## Computed values of ionisation energy, band gap and electron affinity for films that contain sodium

The following table contains ionisation energy, band gap and electron affinity for 15 films that contain sodium. The values were calculated with Quantum ESPRESSO 7.5 at the PBE level.

| crystal | crystal structure | film | ionisation energy (eV) | band gap (eV) | electron affinity (eV) |
|---|---|---|---|---|---|
| NaCuCl2(11-20) | P3m1 | 4.1 Å | 4.464 | 2.02 | 2.4 |
| NaH(001) | rock salt | 21.6 Å | 4.211 | 3.27 | 0.9 |
| Na3Li3Sb2(11-20) | P3m1 | 10.1 Å | 3.353 | 0.68 | 2.7 |
| Na3Ag2F5(010) | Immm | 7.3 Å | 5.079 | 1.53 | 3.5 |
| Na2Nb2SO5(10-11) | – | 9 Å, S at the surface | 6.376 | 2.82 | 3.6 |
| Na3BrCl2(11-20) | P-6m2 | 4.0 Å | 6.987 | 4.79 | 2.2 |
| NaSb(001) | P2_1/c | 5.6 Å | 3.634 | 1.18 | 2.4 |
| Na2PdAs2(100) | Cmcm | 6.0 Å | 2.503 | 0.34 | 2.2 |
| Na3Sb(0001) | P6_3/mmc | 4.8 Å | 2.769 | 0.56 | 2.2 |
| NaNbO3(10-11) | – | 9 Å, O at the surface | 6.413 | 3.82 | 2.6 |
| NaBiF4(11-20) | R-3m | 4.1 Å | 6.874 | 4.38 | 2.5 |
| NaLiCl2O8(010) | Amm2 | 10.2 Å | 7.620 | 5.42 | 2.2 |
| Na4ZrCO6(100) | C2 | 9.3 Å | 4.343 | 2.84 | 1.5 |
| NaF(001) | rock salt | 11.7 Å | 6.803 | 5.62 | 1.2 |
| NaCl(110) | rock salt | 6.0 Å | 6.091 | 4.01 | 2.1 |

The largest band gap in the table is found for NaF(001) (5.62 eV), the smallest for Na2PdAs2(100) (0.34 eV). Crystals with a higher ionisation energy tend to have a larger band gap as well. An exception is formed by Na3Ag2F5(010) and NaH(001): the ionisation energy of Na3Ag2F5(010) (5.079 eV) is higher than that of NaH(001) (4.211 eV), yet its band gap (1.53 eV) is smaller than that of NaH(001) (3.27 eV). Averaged over the 3 crystals that contain antimony, the band gap is 0.81 eV. For the other crystals the average is 3.40 eV.